The table lists outward shift of the neighbours, maximum shift of a host atom and density of states near the Fermi level for 6 point defects in crystals that contain titanium. All values were calculated with r2SCAN in VASP 6.6.1.

```
crystal   crystal structure                                                defect  mean outward shift of neighbours (Å)  max. shift of a host atom (Å)  DOS within 0.4 eV of the Fermi level (states/eV per atom)
TiAl2              I4_1/amd  Al vacancy (next to 8 Al and 4 Ti), cell of 23 atoms                                  0.00                          0.068                                                      0.461
Ti3NbO8                Pmm2             O vacancy (site 5 of 6), cell of 23 atoms                                  0.01                          0.170                                                      0.424
TiSb2                I4/mcm                          Ti vacancy, cell of 23 atoms                                  0.03                          0.092                                                      0.442
ZrTi2N3               P-3m1                   Zr-on-Ti antisite, cell of 24 atoms                                  0.06                          0.061                                                      0.362
Ti4CN3                 Cmmm             N vacancy (site 2 of 2), cell of 31 atoms                                  0.07                          0.073                                                      0.351
ZrTi3C3N                R3m            Ti vacancy (site 3 of 3), cell of 31 atoms                                  0.09                          0.113                                                      0.192
```

Across these crystals, maximum shift of a host atom does not follow density of states near the Fermi level in any clear way. The maximum shift of a host atom ranges from 0.061 Å for the Zr-on-Ti antisite in ZrTi2N3 to 0.170 Å for the O vacancy in Ti3NbO8.